Below are the change in volume per atom, density of states near the Fermi level and distance to the site's neighbours of 11 point defects in crystals that contain tantalum, all computed with PBEsol using VASP 6.6.1.

| crystal | crystal structure | defect | change in volume (%) | DOS within 0.4 eV of the Fermi level (states/eV per atom) | mean distance to neighbours (Å) |
|---|---|---|---|---|---|
| TaNbW2C4 | P3m1 | Bi-doped, cell of 32 atoms | 3.078 | 0.360 | 2.411 |
| HfTa4Nb2C7 | R3m | 14.3% P | 6.249 | 0.382 | 2.610 |
| Ta3AlC2 | P6_3/mmc | W-doped, cell of 48 atoms | −0.232 | 0.216 | 2.185 |
| TaCr3CN3 | P3m1 | P-doped, cell of 32 atoms | 3.211 | 0.501 | 2.288 |
| Ti2TaSiC2 | P3m1 | 25% Ga | 0.956 | 0.340 | 2.785 |
| TaCo2Mo | Cmmm | 12.5% Pd | 2.236 | 0.929 | 2.698 |
| HfTa2C3 | Immm | 16.7% B | 1.477 | 0.271 | 2.279 |
| Ta2Mo2CN3 | P3m1 | 12.5% W | 0.040 | 0.317 | 2.190 |
| TaMo3N4 | P-6m2 | Nb-doped, cell of 32 atoms | −0.004 | 0.340 | 2.181 |
| TaSi2 | P6_222 | Sb-doped, cell of 27 atoms | 2.344 | 0.310 | 2.913 |
| Hf3Ta2C5 | Immm | 10% B | 0.868 | 0.236 | 2.289 |

Of all entries, HfTa4Nb2C7 with 14.3% P has the largest change in volume per atom (6.249 %) and W-doped Ta3AlC2 the smallest change in volume per atom (−0.232 %). Density of states near the Fermi level and change in volume per atom mostly rise together: a higher density of states near the Fermi level usually means a larger change in volume per atom. Compare Nb-doped TaMo3N4 and HfTa2C3 with 16.7% B: the density of states near the Fermi level of Nb-doped TaMo3N4 is higher (0.340 states/eV per atom against 0.271 states/eV per atom), but its change in volume per atom is smaller (−0.004 % against 1.477 %).